Reading a table of density and volume per atom for crystals of space group P4mm

We calculated the density and volume per atom of 13 crystals of space group P4mm with PBEsol, running the calculations in VASP. The table gathers the results. The mean atomic mass was not calculated in the usual sense. You can get it from the formula alone.

```
crystal      mean atomic mass (u)  density (g/cm³)  volume per atom (Å³)
In2BiSb                     140.1            8.210                 28.34
Na2Au2TeSe                  107.7            7.862                 22.76
MnFe2Ni5Pt4                 103.4           13.779                 12.46
Ca2In3As3                    81.2            5.820                 23.16
MnFeCo3Pd3                   75.9           10.084                 12.49
MnFeNi3Pd3                   75.8           10.063                 12.50
RuWSi3Ge                     73.6            9.018                 13.56
NaLiAg2Se2                   67.3            5.647                 19.78
AlGaNiRu                     64.1            8.454                 12.59
Ta3NbO10                     56.8            5.007                 18.85
ZrHfGe2O6                    51.1            6.226                 13.63
CaSc2Si2                     37.2            2.134                 28.98
Ti5Al10Co                    35.5            3.911                 15.07
```

Start by finding the ends of the range. CaSc2Si2 has the largest volume per atom in the table, 28.98 Å³, and MnFe2Ni5Pt4 has the smallest volume per atom, 12.46 Å³. Sort the rows by density and the volume per atom mostly drops as you go, so a higher density usually means a smaller volume per atom.

Not every pair follows this rule. In2BiSb has a higher density than Ti5Al10Co (8.210 g/cm³ against 3.911 g/cm³), yet its volume per atom is larger: 28.34 Å³ against 15.07 Å³. The atoms of In2BiSb are heavier on average than those of Ti5Al10Co, at 140.1 u against 35.5 u. That is why In2BiSb is denser, even though it has the larger volume per atom. Group the crystals by whether they contain iron. The 3 that do have a mean volume per atom of 12.48 Å³, the others one of 19.67 Å³.